The table below lists the band gap, surface energy and mean nearest-neighbour distance of 8 films with (001) faces, all calculated with r2SCAN+D4 in the unnamed plane-wave code.

| crystal | crystal structure | film | band gap (eV) | surface energy (J/m²) | mean nearest-neighbour distance (Å) |
|---|---|---|---|---|---|
| Al2Ga2SiO8(001) | C2/m | 14.9 Å | 2.422 | 1.9 | 1.77 |
| Th2CeO6(001) | Immm | 5.8 Å | 1.779 | 1.6 | 2.33 |
| Sr2NF(001) | Fd-3m | 5.3 Å | 0.844 | 0.6 | 2.48 |
| Sr3SiO(001) | Pnma | 3.5 Å | 0.262 | 0.8 | 2.57 |
| SrSi2(001) | P4_332 | 9.7 Å | 0.000 | 1.0 | 2.64 |
| ZnSb2(001) | Pa-3 | 9.8 Å | 0.000 | 0.4 | 2.69 |
| Al(001) | fcc | 4.0 Å | 0.000 | 1.3 | 2.81 |
| LaSb(001) | rock salt | 6.5 Å | 0.193 | 0.6 | 3.21 |

As a rule, though not without exceptions, the crystals whose band gap is larger are those whose mean nearest-neighbour distance is smaller. Not every pair follows this rule. With 0.193 eV against 0.000 eV, LaSb(001) has a larger band gap than SrSi2(001), but its mean nearest-neighbour distance is larger: 3.21 Å compared with 2.64 Å. Among the crystals in the table, LaSb(001) has the largest mean nearest-neighbour distance, at 3.21 Å, and Al2Ga2SiO8(001) the smallest, at 1.77 Å.